The following table reports calculated volume per atom and heat capacity at 300 K for 12 crystals of space group P-43m. The calculations were made with PBEsol, and Quantum ESPRESSO 7.5 was used throughout.

```
crystal   volume per atom (Å³)  isobaric heat capacity at 300 K (J/(K·mol of atoms))
Mg3HgTe4                 33.68                                                    24
ZnHg3S4                  23.72                                                    23
Al3InSb4                 30.39                                                    23
Na7LiS4                  22.07                                                    24
BeCd3Te4                 30.86                                                    24
Al4As3N                  18.87                                                    21
Al3BP4                   17.97                                                    20
GaAl3As4                 22.85                                                    22
Al4SbP3                  22.38                                                    21
Mg3ZnTe4                 31.91                                                    24
Si4GeC3                  12.58                                                    17
Al3InP4                  21.52                                                    21
```

The largest volume per atom in the table belongs to Mg3HgTe4 (33.68 Å³). The smallest is that of Si4GeC3 (12.58 Å³). The heat capacity at 300 K generally increases with the volume per atom. Where the volume per atom is larger, the heat capacity at 300 K is for the most part higher too. An exception is found in ZnHg3S4 and Na7LiS4. The volume per atom of ZnHg3S4 is larger (23.72 Å³ against 22.07 Å³), but its heat capacity at 300 K, at 23 J/(K·mol of atoms), is lower than that of Na7LiS4, at 24 J/(K·mol of atoms). The 3 crystals that contain tellurium have a mean volume per atom of 32.15 Å³, while the remaining crystals have a mean of 21.37 Å³.